The table lists the mean nearest-neighbour distance and density of 10 crystals of space group C2/m that contain phosphorus, calculated with PBEsol in SIESTA 5.4.2. No calculation was needed for the mean atomic mass, which followed from the formula.

| crystal | mean nearest-neighbour distance (Å) | mean atomic mass (u) | density (g/cm³) |
|---|---|---|---|
| NbP2 | 2.4548 | 51.62 | 5.466 |
| WP2 | 2.3829 | 81.93 | 9.384 |
| MoP2 | 2.3853 | 52.63 | 6.083 |
| Ga6SbPS4 | 2.5456 | 58.28 | 5.201 |
| Bi4PBrO4 | 2.4501 | 101.08 | 8.881 |
| TaP2 | 2.4483 | 80.97 | 8.629 |
| Zr6P5C | 2.4636 | 59.52 | 5.765 |
| Bi4PClO4 | 2.4374 | 96.63 | 8.662 |
| Bi4PIO4 | 2.4646 | 105.78 | 8.957 |
| Ni2AsP | 2.2931 | 55.82 | 7.046 |

Of all entries, WP2 gave the highest density (9.384 g/cm³) and Ga6SbPS4 the lowest (5.201 g/cm³). The density mostly rose with the mean atomic mass across the table. Ga6SbPS4 and MoP2 went against this tendency. Ga6SbPS4 had the higher mean atomic mass (58.28 u against 52.63 u), yet its density (5.201 g/cm³) was lower than that of MoP2 (6.083 g/cm³). Ga6SbPS4 was less dense than MoP2 even though its atoms were heavier. The reason was that they took up more room, with a volume per atom of 18.606 Å³ against 14.366 Å³. Density is the mean atomic mass divided by the volume per atom, so the extra room more than offset the heavier atoms. Bi4PBrO4 and WP2 did not follow the tendency either. Although Bi4PBrO4 had the higher mean atomic mass, 101.08 u to 81.93 u, its density of 8.881 g/cm³ was lower than the 9.384 g/cm³ found for WP2. The volume per atom was 18.900 Å³ for Bi4PBrO4 and 14.497 Å³ for WP2. Because density equals the mean atomic mass divided by the volume per atom, this difference made Bi4PBrO4 the less dense crystal despite its heavier atoms. The series Bi4PClO4 8.662 g/cm³, Bi4PBrO4 8.881 g/cm³, Bi4PIO4 8.957 g/cm³ differed in one element only, taken down a group, and the density grew at each step.